**Outward shift of the neighbours and gap between filled and empty levels calculated for point defects in crystals that contain iridium**

The following table contains outward shift of the neighbours and gap between filled and empty levels for 6 point defects in crystals that contain iridium. The values were calculated with the unnamed code at the PBEsol level.

```
crystal     crystal structure                                                     defect  mean outward shift of neighbours (Å)  gap between filled and empty levels (eV)
NbIr2BiS8                   –          Ir vacancy (site 2 of 2), sheet, cell of 35 atoms                                   0.1                                     0.030
CuIrGeS4                 Imma  S vacancy (next to 1 Cu, 1 Ge and 2 Ir), cell of 27 atoms                                   0.0                                     0.508
Zr2AuIrSn2                R3m                               Au vacancy, cell of 23 atoms                                  -0.1                                     0.000
K4IrO4                   I4/m                                O vacancy, cell of 35 atoms                                   0.4                                     0.000
Co3IrSi4                   R3                               Co vacancy, cell of 31 atoms                                   0.0                                     0.000
IrGeP                  Pmn2_1                               Ge vacancy, cell of 23 atoms                                   0.0                                     0.098
```

No systematic connection is found between the outward shift of the neighbours and the gap between filled and empty levels of the crystals listed.